Table of maximum atomic spin moment and gap between filled and empty levels for nitrogen-doped crystals

For 9 nitrogen-doped crystals, the table gives maximum atomic spin moment and gap between filled and empty levels as calculated with PBE in CP2K.

| crystal | crystal structure | defect | max. spin moment of an atom (μB) | gap between filled and empty levels (eV) |
|---|---|---|---|---|
| Sc2O3 | R-3c | N-doped, cell of 40 atoms | 0.9 | 0.96 |
| Ba2ZrPbO6 | P4/mmm | N-doped, cell of 40 atoms | 0.8 | 0.00 |
| GeO2 | P4_2/mnm | N-doped, cell of 24 atoms | 1.0 | 0.95 |
| SiGeO4 | C222_1 | N-doped, cell of 24 atoms | 0.9 | 1.27 |
| Mg3Zn2O5 | R-3m | N-doped, cell of 40 atoms | 0.6 | 0.00 |
| TeO2 | P4_32_12 | N-doped, cell of 24 atoms | 0.6 | 0.25 |
| Li2TaNbO6 | R3 | N-doped, cell of 40 atoms | 0.8 | 0.92 |
| ZrHfO4 | P-4m2 | N-doped, cell of 24 atoms | 0.7 | 0.45 |
| HfO2 | P2_1/c | N-doped, cell of 24 atoms | 0.8 | 0.81 |

As a rule, where the maximum atomic spin moment is larger, the gap between filled and empty levels is larger too. Exceptions exist. For N-doped Ba2ZrPbO6, the maximum atomic spin moment is 0.8 μB and the gap between filled and empty levels 0.00 eV, for N-doped ZrHfO4 they are 0.7 μB and 0.45 eV, so the maximum atomic spin moment of N-doped Ba2ZrPbO6 is larger while its gap between filled and empty levels is smaller.